## Band gaps of crystals of space group P-4m2 from calculation

For 10 crystals of space group P-4m2 I calculated the band gaps with B3PW91, running the calculations in PySCF. The results are in the table that follows. The geometries were fixed in advance by a relaxation with PBEsol, and these calculations used them as they were. Unlike the other columns, the mean atomic mass follows from the formula alone.

\begin{tabular}{lrr}
\hline
crystal & band gap (eV) & mean atomic mass (u) \\
\hline
Cu2ICl & 2.170 & 72.4 \\
GaAlAs2 & 2.158 & 61.6 \\
CdSnAs2 & 0.000 & 95.2 \\
InAlSb2 & 1.559 & 96.3 \\
InAgSe2 & 0.729 & 95.2 \\
In2SbAs & 0.000 & 106.6 \\
InCuSe2 & 0.643 & 84.1 \\
Al2SbAs & 1.926 & 62.7 \\
KInSe2 & 2.027 & 78.0 \\
LiInSe2 & 2.430 & 69.9 \\
\hline
\end{tabular}

Compare CdSnAs2 with InAlSb2. With 95.2 u and 96.3 u, the two are almost alike in mean atomic mass, yet the band gap is 0.000 eV for CdSnAs2 and 1.559 eV for InAlSb2. A higher mean atomic mass usually goes with a smaller band gap here. The tendency does not hold for Cu2ICl and Al2SbAs. The mean atomic mass of Cu2ICl is 72.4 u and that of Al2SbAs is 62.7 u, but the band gap of Cu2ICl, 2.170 eV, is larger than the 1.926 eV of Al2SbAs. The tendency is likewise broken by InAlSb2 and InCuSe2: the mean atomic mass is higher for InAlSb2 (96.3 u) than for InCuSe2 (84.1 u), but the band gap is larger for InAlSb2 (1.559 eV) than for InCuSe2 (0.643 eV).